We calculated the minimum direct gap, electron affinity and ionisation energy of 19 films with (100) faces with HSE06 in the unnamed code. The table collects the results. Before the calculations, each structure was relaxed with PBEsol.

```
crystal	crystal structure	film	minimum direct gap (eV)	electron affinity (eV)	ionisation energy (eV)
PbO2(100)	Pbcn	5.1 Å	1.7	6.828	8.50
MgTaNbO6(100)	P-42_1m	9.5 Å	4.4	4.760	9.15
Al3In2P5(100)	Imm2	8.0 Å	2.2	3.909	6.09
AlGa4As3P2(100)	I-4m2	7.9 Å	2.2	3.880	5.62
AlGaInSb3(100)	Imm2	4.4 Å	1.5	3.694	5.21
AlIn2Sb2As(100)	Imm2	8.8 Å	1.5	3.688	5.08
SrTiO3(100)	I4/mcm	8.2 Å	4.0	3.159	7.17
SrCaTi2O6(100)	I-42m	10.8 Å	4.2	3.126	7.28
La5As4P(100)	Immm	8.6 Å	0.5	3.101	3.56
Sr2SeO3(100)	–	10 Å, Se at the surface	2.7	3.074	5.73
Na3LiAgBr2Cl3(100)	Imm2	6.0 Å	3.0	2.959	5.91
Sc4AlN5(100)	I4/m	13.9 Å	1.9	2.678	4.20
PbClF(100)	P4/nmm	6.1 Å	4.5	2.519	6.88
YSc2InN4(100)	I-4m2	11.6 Å	2.0	2.222	4.18
Li2ScInO4(100)	I-4m2	6.4 Å	4.4	2.134	6.04
Sr2ZrHfO6(100)	I4/m	8.6 Å	5.1	1.774	6.84
SiO2(100)	P4_12_12	7.5 Å	7.6	1.768	9.35
KLaHf2O6(100)	I-42m	11.4 Å	5.3	1.590	6.86
Y2O3(100)	C2/m	18.2 Å	4.8	1.278	6.09
```

- Among these crystals, SiO2(100) has the largest minimum direct gap, at 7.6 eV, and La5As4P(100) the smallest minimum direct gap, at 0.5 eV.
- Where the minimum direct gap is larger, the ionisation energy is mostly higher as well.
- Against this tendency, Li2ScInO4(100) has a larger minimum direct gap than PbO2(100) (4.4 eV and 1.7 eV) and still a lower ionisation energy (6.04 eV and 8.50 eV).
- KLaHf2O6(100) is a further exception: its minimum direct gap is larger than that of MgTaNbO6(100) (5.3 eV vs. 4.4 eV), yet its ionisation energy is lower than that of MgTaNbO6(100) (6.86 eV vs. 9.15 eV).
- The 3 crystals that contain arsenic have a mean minimum direct gap of 1.4 eV, the others one of 3.7 eV.